Calculated formation energy, band gap and effective hole mass of crystals of 5 elements

This table collects calculated formation energy, band gap and effective hole mass for 8 crystals of 5 elements, obtained with PBE as implemented in VASP.

```
crystal        structure  formation energy (eV/atom)  band gap (eV)  hole mass (mₑ)
AlGaInAsP2          Pmm2                       -0.39           1.05             0.2
Al2Ga3Sb2As2P         Cm                       -0.29           0.33             0.3
CsRbCdSnI6          P2/m                       -1.05           0.85             0.3
Ga4Tl4TeSe6S        Amm2                       -0.54           0.60             0.7
Hf2Sn2Te3Se4S         P1                       -0.51           0.57             0.8
Na4SiGeS5O            Cm                       -1.12           2.20             1.3
NaCa2LaTi4O12      P-42m                       -3.10           1.88             1.8
HfSiGePbO8           P-1                       -2.02           0.89             1.8
```

Crystals with a higher formation energy mostly have a smaller effective hole mass. Compared with CsRbCdSnI6, Hf2Sn2Te3Se4S has the higher formation energy (-0.51 eV/atom against -1.05 eV/atom), but its effective hole mass, 0.8 mₑ, is larger than the 0.3 mₑ of CsRbCdSnI6. Measured band gaps are usually larger than those obtained with PBE.